We calculated the volume per atom, formation energy and band gap on the k-point mesh of 8 crystals of four elements with PBE+U in VASP. The results are collected in the table below. A gap below 0.1 eV counts as zero. The mean atomic mass follows from the chemical formula alone, so it is not a calculated result.

```
crystal,mean atomic mass (u),volume per atom (Å³),formation energy (eV/atom),gap on the k-point mesh (eV)
Dy2Mn3Sb3O14 (C2/m),49.0,12.48,-2.456,1.0
MgGa3CoO7 (Cmme),33.7,13.17,-1.796,1.3
Mn5Cr5Ni2O16 (Cm),32.4,11.21,-2.072,0.0
Na2NiGe2O6 (Fdd2),31.4,14.03,-1.966,2.7
Ba3MnZnO6 (R-3c),57.1,15.35,-2.537,2.2
Ti2Cr2Bi2O11 (C2/m),46.7,12.24,-2.395,0.0
Mn4Sn2Sb2O13 (P1),43.3,13.62,-1.926,0.8
Sr2GaCoO5 (Fmmm),42.7,13.85,-2.424,0.9
```

When the crystals are compared by volume per atom, those with a larger volume per atom mostly also have a larger band gap on the k-point mesh. The tendency does not hold for Mn4Sn2Sb2O13 and Dy2Mn3Sb3O14. For Mn4Sn2Sb2O13, the volume per atom is 13.62 Å³ and the band gap on the k-point mesh is 0.8 eV. For Dy2Mn3Sb3O14, they are 12.48 Å³ and 1.0 eV. So Mn4Sn2Sb2O13 has the larger volume per atom but the smaller band gap on the k-point mesh. A further exception is Sr2GaCoO5 compared with MgGa3CoO7. The volume per atom of Sr2GaCoO5 is larger (13.85 Å³ versus 13.17 Å³), while its band gap on the k-point mesh is smaller (0.9 eV versus 1.3 eV). The largest volume per atom in the table belongs to Ba3MnZnO6 (15.35 Å³), and the smallest to Mn5Cr5Ni2O16 (11.21 Å³). Calculations of this kind do not show whether all of these crystals can be made. Some of them exist only on paper.